Transverse speed of sound and maximum zone-centre phonon frequency without LO shift of crystals of space group R3m

We report the transverse speed of sound and maximum zone-centre phonon frequency without LO shift of 11 crystals of space group R3m. The values were obtained from SevenNet-l3i5 calculations in SevenNet 0.13.0.

<table>
<tr><th>crystal</th><th>transverse speed of sound (km/s)</th><th>max. phonon at Γ, no LO shift (cm⁻¹)</th></tr>
<tr><td>MgPbTeSe</td><td>1.746</td><td>190.33</td></tr>
<tr><td>AlCdSbSe</td><td>1.828</td><td>316.91</td></tr>
<tr><td>Sn4TeS7</td><td>1.893</td><td>296.62</td></tr>
<tr><td>Ga2In2SbAs3</td><td>1.948</td><td>221.75</td></tr>
<tr><td>YTaCu8Ag2</td><td>1.957</td><td>319.40</td></tr>
<tr><td>Al3BSb3As</td><td>2.429</td><td>449.53</td></tr>
<tr><td>ZrHfPb2O6</td><td>2.464</td><td>768.92</td></tr>
<tr><td>Al2Cu2Rh</td><td>2.670</td><td>374.99</td></tr>
<tr><td>AlIn4N5</td><td>2.941</td><td>720.53</td></tr>
<tr><td>Si11Ge3</td><td>3.836</td><td>442.92</td></tr>
<tr><td>Y2Sc2AlN5</td><td>4.422</td><td>672.94</td></tr>
</table>

The maximum zone-centre phonon frequency without LO shift is highest for ZrHfPb2O6 and lowest for MgPbTeSe. Crystals with a higher maximum zone-centre phonon frequency without LO shift tend to have a higher transverse speed of sound as well. ZrHfPb2O6 and Si11Ge3 run against this tendency. ZrHfPb2O6 has the higher maximum zone-centre phonon frequency without LO shift of the two (768.92 cm⁻¹ against 442.92 cm⁻¹), yet its transverse speed of sound is lower (2.464 km/s against 3.836 km/s). Another counterexample is AlCdSbSe. Although its maximum zone-centre phonon frequency without LO shift (316.91 cm⁻¹) is higher than that of Ga2In2SbAs3 (221.75 cm⁻¹), its transverse speed of sound (1.828 km/s) is lower than that of Ga2In2SbAs3 (1.948 km/s).